Below are 11 crystals of space group P6_3mc that contain selenium, each with its minimum optical phonon frequency and lattice parameter c as calculated with PET-OMat-S+D3(BJ) in UPET 0.3.1.

```
crystal,min. optical phonon at Γ (cm⁻¹),c (Å)
MgZnSe2,32.02,13.4119
GeSeS,28.89,11.9074
MoTeSe,28.15,13.1373
MoSeS,27.36,12.4302
SnSeS,25.37,11.8989
Al2SeS,24.48,15.9693
WSeS,23.35,12.5483
Ga2SeS,19.82,15.6682
In2SeS,18.81,16.3853
GaInSe2,18.11,16.3329
Ga2TeSe,17.35,16.2193
```

Ranking the crystals by lattice parameter c and by minimum optical phonon frequency gives broadly opposite orders, with a larger lattice parameter c usually meaning a lower minimum optical phonon frequency. MgZnSe2 departs from this tendency: its lattice parameter c is larger than that of SnSeS (13.4119 Å against 11.8989 Å), yet its minimum optical phonon frequency is higher (32.02 cm⁻¹ against 25.37 cm⁻¹).